This table reports the minimum direct gaps of 8 crystals of two elements, calculated with RPBE using Quantum ESPRESSO. Structural relaxation had been carried out separately with PBEsol, prior to the calculations reported here. Mean atomic masses were obtained from the formulas and are not outputs of the calculations.

| crystal | structure | minimum direct gap (eV) | mean atomic mass (u) |
|---|---|---|---|
| SiO2 | fluorite | 2.2 | 20.0 |
| TiO2 | P3_121 | 3.6 | 26.6 |
| Ga2O3 | Pbcn | 2.8 | 37.5 |
| FeSi | P2_13 | 0.2 | 42.0 |
| Y2O3 | Pbcn | 4.5 | 45.2 |
| BaS2 | Cmcm | 1.9 | 67.2 |
| InP | zinc blende | 0.8 | 72.9 |
| CsF | rock salt | 6.0 | 76.0 |

Of all entries, FeSi has the smallest minimum direct gap at 0.2 eV, whereas CsF reaches 6.0 eV, the largest minimum direct gap listed. Within this set, the mean atomic mass does not follow the minimum direct gap in any obvious way.